# Ionisation energy and electron affinity of films that contain oxygen

Each of the 17 films that contain oxygen in this table has its ionisation energy and electron affinity from a PBEsol calculation run in Quantum ESPRESSO 7.5.

| crystal | crystal structure | film | ionisation energy (eV) | electron affinity (eV) |
|---|---|---|---|---|
| NiP2O6(11-20) | P-31m | 6.7 Å | 6.82 | 6.0 |
| Hf3TiO8(010) | Immm | 10.1 Å | 7.25 | 5.0 |
| MgSnO3(11-20) | R-3 | 5.3 Å | 6.88 | 4.8 |
| ZrHfSO3(010) | – | 10 Å, S at the surface | 6.99 | 4.6 |
| Al2GaInO6(10-10) | P-3m1 | 5.5 Å | 6.34 | 4.6 |
| TiO2(10-11) | P3_221 | 7.8 Å | 7.92 | 4.5 |
| LaYV2O8(100) | I-4m2 | 10.9 Å | 7.11 | 4.3 |
| HfMoO5(010) | Cm | 3.8 Å | 6.81 | 4.3 |
| Al4SiO8(001) | C2/m | 7.4 Å | 6.59 | 4.1 |
| TaNO(110) | P2_1/c | 3.5 Å | 5.74 | 4.0 |
| TiWO4(100) | Imm2 | 6.0 Å | 4.04 | 4.0 |
| Mg2ZnO3(001) | Immm | 4.5 Å | 3.90 | 3.5 |
| CsRbCu2O4(010) | Amm2 | 12.7 Å | 3.64 | 3.2 |
| Mg4ZnO5(001) | Immm | 14.9 Å | 4.66 | 2.8 |
| ZrO2(110) | – | 7 Å, Zr at the surface | 5.90 | 2.7 |
| K2HgO2(100) | I4/mmm | 5.8 Å | 3.08 | 2.5 |
| Y2O3(11-20) | P-3m1 | 5.5 Å | 3.85 | 1.7 |

Sorting the table by ionisation energy reveals a broad trend: crystals with a higher ionisation energy mostly have a larger electron affinity too. TiO2(10-11) and NiP2O6(11-20) do not fit the pattern. The ionisation energy of TiO2(10-11), 7.92 eV, is higher than that of NiP2O6(11-20), 6.82 eV, but its electron affinity is smaller: 4.5 eV versus 6.0 eV. Across the table, electron affinities run from 1.7 eV for Y2O3(11-20) to 6.0 eV for NiP2O6(11-20).